For 16 crystals of space group P4/mmm, the Fermi velocity and density of states near the Fermi level were calculated with PBEsol, using FLEUR, and are given below. All crystals were taken in structures that had already been relaxed with r2SCAN. Unlike the other columns, the mean atomic mass followed directly from the chemical formula.

| crystal | mean atomic mass (u) | mean Fermi velocity (×10⁵ m/s) | DOS within 0.2 eV of the Fermi level (states/eV per atom) |
|---|---|---|---|
| TiPdSi2 | 52.6 | 4.4 | 0.48 |
| ZnNi | 62.0 | 7.0 | 0.30 |
| ScTiN2 | 30.2 | 6.5 | 0.30 |
| In2TeS | 97.3 | 8.7 | 0.38 |
| ZrVN2 | 42.5 | 4.2 | 0.81 |
| Nb2SiN | 57.0 | 5.5 | 0.60 |
| NbAg | 100.4 | 5.0 | 1.01 |
| InAuPd2 | 131.2 | 6.2 | 0.19 |
| HfTaC2 | 95.9 | 7.9 | 0.27 |
| AlSnTe2 | 100.2 | 5.9 | 0.42 |
| Ti2CuRu | 65.1 | 2.6 | 0.97 |
| Pt2SeO | 121.3 | 7.2 | 0.62 |
| Nb2PtRu | 120.5 | 4.5 | 0.77 |
| InSnTe2 | 122.2 | 5.9 | 0.43 |
| InAu2Pd | 153.8 | 6.8 | 0.45 |
| GaSnTe2 | 110.9 | 5.7 | 0.54 |

- The density of states near the Fermi level ranged from 0.19 states/eV per atom for InAuPd2 to 1.01 states/eV per atom for NbAg.
- Crystals with a higher density of states near the Fermi level mostly had a lower Fermi velocity.
- The tendency did not hold for Pt2SeO and AlSnTe2. Pt2SeO had a density of states near the Fermi level of 0.62 states/eV per atom and a Fermi velocity of 7.2 ×10⁵ m/s, while AlSnTe2 had 0.42 states/eV per atom and 5.9 ×10⁵ m/s, so the higher density of states near the Fermi level came with the higher Fermi velocity.
- A mean density of states near the Fermi level of 0.79 states/eV per atom was found for the 3 crystals that contain niobium, compared with 0.47 states/eV per atom for the remaining ones.